Below are the band gaps of 9 crystals of space group R-3m that contain nitrogen. The calculations used LDA as implemented in FLEUR MaX-R8.1. Structure relaxation was done separately, with PBE, before these runs. No calculation is needed for the mean atomic mass, since the formula determines it. Band gaps calculated with LDA are usually smaller than measured ones.

```
crystal   band gap (eV)  mean atomic mass (u)
Hf5CN4             0.00                  96.0
Nb3N2              0.00                  61.3
Y3InN4             0.86                  54.7
Hf3Si3N8           1.23                  52.3
SrZrN2             0.21                  51.7
Y3GaN4             0.64                  49.1
YGa4N5             0.44                  43.8
Y3AlN4             0.31                  43.7
Ti5C2N3            0.00                  30.5
```

The band gap increases at every step of the series Y3AlN4 0.31 eV, Y3GaN4 0.64 eV, Y3InN4 0.86 eV, where only one element changes down a group. The band gap does not follow the mean atomic mass in any clear way here. With a mean atomic mass of 52.3 u for Hf3Si3N8 and 51.7 u for SrZrN2, the two are close, yet their band gaps differ: 1.23 eV against 0.21 eV.